Comparing crystals of space group P3m1 that contain carbon by elastic constant C33 and elastic constant C11

Here we look at 13 crystals of space group P3m1 that contain carbon. For each one, the table gives the elastic constant C33 and elastic constant C11 as calculated with MACE-MPA-0 using MACE 0.3.16.

| crystal | C33 (GPa) | C11 (GPa) |
|---|---|---|
| TaGaGeC | 126 | 116.2 |
| Ta3Nb4VC4 | 459 | 450.2 |
| HfTi2CN2 | 481 | 504.9 |
| NbRuCN | 258 | 199.4 |
| Si4Ge2SnC3 | 133 | 210.3 |
| Ti2CrCN2 | 445 | 472.9 |
| HfNbCN | 479 | 521.9 |
| NbMo3C2N2 | 695 | 572.7 |
| NbSi3Ge2C2 | 225 | 205.1 |
| Si3C13 | 406 | 596.4 |
| TaNbC | 458 | 438.6 |
| HfMoC | 376 | 362.0 |
| VMoSiC | 261 | 278.3 |

One trend stands out: when the elastic constant C33 is higher, the elastic constant C11 is in most cases higher too. Looking closely, Ta3Nb4VC4 and Si3C13 do not fit the pattern. The elastic constant C33 is 459 GPa for Ta3Nb4VC4 and 406 GPa for Si3C13, while the elastic constant C11 is 450.2 GPa for Ta3Nb4VC4 and 596.4 GPa for Si3C13, so the elastic constant C11 of Ta3Nb4VC4 is lower.

Likewise, comparing NbRuCN and Si4Ge2SnC3 shows that the tendency does not always hold. The elastic constant C33 is higher for NbRuCN (258 GPa) than for Si4Ge2SnC3 (133 GPa), but the elastic constant C11 is lower for NbRuCN (199.4 GPa) than for Si4Ge2SnC3 (210.3 GPa). A quick scan shows that the elastic constant C11 ranges from 116.2 GPa for TaGaGeC up to 596.4 GPa for Si3C13. Of the crystals listed, 3 contain germanium. Their mean elastic constant C11 is 177.2 GPa, while the others have a mean of 439.7 GPa.